# Computed mean nearest-neighbour distance, density and density of states near the Fermi level for crystals that contain phosphorus

The table that follows gathers 13 crystals that contain phosphorus together with their mean nearest-neighbour distance, density and density of states near the Fermi level. The values are not measured but calculated, with r2SCAN+rVV10 as implemented in VASP.

| crystal | mean nearest-neighbour distance (Å) | density (g/cm³) | DOS within 0.2 eV of the Fermi level (states/eV per atom) |
|---|---|---|---|
| InBPN (Pmm2) | 1.8759 | 4.0 | 0.217 |
| MoPI (P6_3mc) | 2.5593 | 6.7 | 0.300 |
| KRh2P2 (I4/mmm) | 2.5375 | 5.2 | 0.276 |
| Ga3SbAsP (P3m1) | 2.4304 | 5.1 | 0.013 |
| Mo2PS2 (R-3m) | 2.4088 | 5.7 | 0.533 |
| Ca2SnPBr3 (P4/mmm) | 2.9226 | 3.8 | 0.078 |
| CoPS3 (C2/m) | 2.1153 | 3.6 | 0.529 |
| AlBP2 (P-3m1) | 2.1811 | 3.0 | 0.255 |
| SrRh2P2 (I4/mmm) | 2.5257 | 6.5 | 0.578 |
| GaSb2P3 (P-6m2) | 2.5879 | 4.6 | 0.317 |
| TaNb3As2P2 (Cm) | 2.5579 | 8.3 | 0.156 |
| Ca2P (R-3m) | 2.8301 | 1.8 | 0.500 |
| In2B3PN4 (R3m) | 1.7575 | 5.6 | 0.180 |

The density of states near the Fermi level ranges from 0.013 states/eV per atom for Ga3SbAsP to 0.578 states/eV per atom for SrRh2P2. For these crystals, density and density of states near the Fermi level seem to vary independently of one another. KRh2P2 and Ga3SbAsP have nearly the same density, 5.2 g/cm³ and 5.1 g/cm³, but clearly different densities of states near the Fermi level: 0.276 states/eV per atom and 0.013 states/eV per atom.